# Table of crystals of three elements with their density of states near the Fermi level and mean nearest-neighbour distance

The table lists the density of states near the Fermi level and mean nearest-neighbour distance of 7 crystals of three elements, calculated with RPBE in SIESTA.

```
crystal	DOS within 0.2 eV of the Fermi level (states/eV per atom)	mean nearest-neighbour distance (Å)
Al3PN2 (P3m1)	0.1	1.99
Ti2CS (P6_3/mmc)	0.3	2.27
Pt4Si3Ge (Pm)	0.3	2.47
Al4AsP3 (R-3m)	0.3	2.55
V2SiGe3 (Amm2)	0.5	2.65
Zr2NiPt (P4/mmm)	1.2	2.84
LiY6Ag (P-6m2)	1.6	3.42
```

When we move to crystals whose mean nearest-neighbour distance is larger, the density of states near the Fermi level mostly becomes higher too. The mean nearest-neighbour distance ranges from 1.99 Å for Al3PN2 to 3.42 Å for LiY6Ag.